### Calculated defect formation energy and maximum shift of a host atom for point defects in crystals that contain arsenic

Here we have 8 point defects in crystals that contain arsenic, and for each of them the defect formation energy and maximum shift of a host atom as calculated with PET-OMat-S+D3(BJ). The calculations were run in UPET.

| crystal | crystal structure | defect | defect formation energy (eV) | max. shift of a host atom (Å) |
|---|---|---|---|---|
| Li4Zn4As3P | P-43m | Li-on-Zn antisite, cell of 24 atoms | -0.3 | 0.052 |
| LiMgAs | half-Heusler | Li interstitial, cell of 25 atoms | 0.0 | 0.100 |
| GaInSbAs | Pmm2 | Sb-on-In antisite, cell of 32 atoms | 1.4 | 0.122 |
| Ca2Mg4Bi3As | P3m1 | Mg vacancy (site 1 of 4), cell of 29 atoms | 1.7 | 0.276 |
| Li4ZnCd3As4 | P-43m | As vacancy, cell of 23 atoms | 2.2 | 0.447 |
| Ga3AsP2 | Cm | P vacancy (site 3 of 4), cell of 23 atoms | 3.3 | 0.453 |
| Ga5As3P2 | Imm2 | As vacancy (site 1 of 2), cell of 29 atoms | 3.0 | 0.538 |
| Ga3In3As5P | P3m1 | As interstitial, cell of 37 atoms | 2.5 | 1.079 |

If we compare the maximum shift of a host atom with the defect formation energy, we find that the two rise together for the most part. The tendency does not always hold. For the As interstitial in Ga3In3As5P the maximum shift of a host atom is 1.079 Å, for the P vacancy in Ga3AsP2 it is 0.453 Å. The defect formation energy of the As interstitial in Ga3In3As5P is 2.5 eV, which is lower than the 3.3 eV of the P vacancy in Ga3AsP2.

Averaged over the 3 crystals that contain lithium, the defect formation energy comes to 0.6 eV. For the remaining crystals the mean is 2.4 eV. Of all the crystals listed, the P vacancy in Ga3AsP2 has the highest defect formation energy (3.3 eV) and the Li-on-Zn antisite in Li4Zn4As3P the lowest (-0.3 eV). Each defect is neutral, and its energy is for atoms exchanged with the pure elements.